The table below gives the shear modulus, Poisson's ratio, bulk modulus and minimum optical phonon frequency of 8 crystals that contain tellurium, all calculated with MACE-MPA-0 in MACE.

| crystal | structure | shear modulus (GPa) | Poisson's ratio | bulk modulus (GPa) | min. optical phonon at Γ (cm⁻¹) |
|---|---|---|---|---|---|
| MoTe2O9 | Cmmm | 91 | 0.22 | 131.7 | -265.61 |
| Pb2TeS | P4/mmm | 21 | 0.28 | 41.0 | -91.77 |
| SnPb2Te4 | Ama2 | 4 | 0.37 | 15.3 | 14.92 |
| Mn2CdTe3 | P-6m2 | 12 | 0.36 | 41.3 | 20.30 |
| CdTeO4 | Pmn2_1 | 16 | 0.32 | 41.0 | 21.90 |
| MnCdTeSe | I-4m2 | 12 | 0.35 | 38.7 | 29.61 |
| LaAgTeS | P2_1/c | 23 | 0.32 | 53.9 | 38.13 |
| FeTeS | P2_1/c | 58 | 0.24 | 92.6 | 81.11 |

The minimum optical phonon frequency is highest for FeTeS (81.11 cm⁻¹) and lowest for MoTe2O9 (-265.61 cm⁻¹). For this set, the bulk modulus and the minimum optical phonon frequency appear unrelated. One point on the phonon frequencies: the negative values are imaginary frequencies, which means this form of the structure is not stable.